Mean nearest-neighbour distance, band gap and density of crystals of space group C2/c that contain oxygen

Calculations with r2SCAN in the unnamed code gave mean nearest-neighbour distance, band gap and density for 7 crystals of space group C2/c that contain oxygen. The results are listed below. No calculation is needed for the mean atomic mass. The formula gives it.

| crystal | mean nearest-neighbour distance (Å) | band gap (eV) | density (g/cm³) | mean atomic mass (u) |
|---|---|---|---|---|
| Nb2O5 | 1.86 | 3.053 | 5.224 | 38 |
| ScNbO4 | 1.93 | 3.804 | 5.094 | 34 |
| Ta2O5 | 1.89 | 3.666 | 8.753 | 63 |
| FeSO4F | 1.61 | 1.501 | 3.417 | 24 |
| V2O5 | 1.69 | 1.638 | 4.230 | 26 |
| AuO | 2.02 | 0.000 | 11.037 | 106 |
| Ca2In2O5 | 2.15 | 1.670 | 5.254 | 43 |

Sorting by mean atomic mass and sorting by density give exactly the same list.